All entries in the table come from PBEsol+D3(BJ) calculations in SIESTA 5.4.2 and give the minimum direct gap and electron affinity of 9 films with (110) faces.

```
crystal       crystal structure                    film  minimum direct gap (eV)  electron affinity (eV)
InSb(110)                     –  9 Å, Sb at the surface                     0.91                    3.69
CaSO4(110)                F-43m                   6.0 Å                     5.40                    2.07
HgS(110)            zinc blende                   4.2 Å                     1.57                    4.03
In2SbAs(110)                  –  9 Å, As at the surface                     0.73                    3.97
In2SbP(110)                   –   9 Å, P at the surface                     0.61                    4.22
ZnO(110)              rock salt                  12.1 Å                     0.20                    4.78
ZnSe(110)           zinc blende                  12.0 Å                     1.93                    3.92
MgZnO2(110)              P4/mmm                   8.5 Å                     2.89                    2.87
MgO(110)              rock salt                   9.0 Å                     2.06                    2.32
```

The minimum direct gap is largest for CaSO4(110), at 5.40 eV, and smallest for ZnO(110), at 0.20 eV. Across the table, a larger electron affinity generally occurs with a smaller minimum direct gap. The trend does not hold for HgS(110) and InSb(110), among others: HgS(110) has the larger electron affinity of the two (4.03 eV against 3.69 eV) but a larger minimum direct gap (1.57 eV against 0.91 eV). Averaged over the 3 crystals that contain indium, the minimum direct gap is 0.75 eV, against 2.34 eV for the rest.